# A table of elastic constants C11 for crystals of three elements

We calculated the elastic constants C11 for 9 crystals of three elements, using PET-OMAD-S in UPET, and collected the results in the table that follows. Unlike the other columns, the mean atomic mass follows from the formula alone.

```
crystal,structure,C11 (GPa),mean atomic mass (u)
Sn3TeSe2,P-3m1,76,106.9
Hg2SeS,P-4m2,79,128.1
CuSnP2,I-42d,84,61.1
Cd3HgS4,P-4m2,87,83.3
Zn3Te2Se,I4/mmm,100,88.4
SnSF2,P4/mmm,182,47.2
Nb2CuRu,P4/mmm,251,87.6
W2TeO9,P-3m1,376,53.3
MoSi3C4,P3m1,383,28.5
```

If you sort by mean atomic mass, the elastic constants C11 tend to drop as you go, so a higher mean atomic mass mostly goes with a lower elastic constant C11. Compare Zn3Te2Se with CuSnP2. The mean atomic mass is higher for Zn3Te2Se (88.4 u against 61.1 u), but the elastic constant C11 of Zn3Te2Se is higher (100 GPa against 84 GPa). The 3 crystals that contain selenium have a mean elastic constant C11 of 85 GPa, while the others average 227 GPa.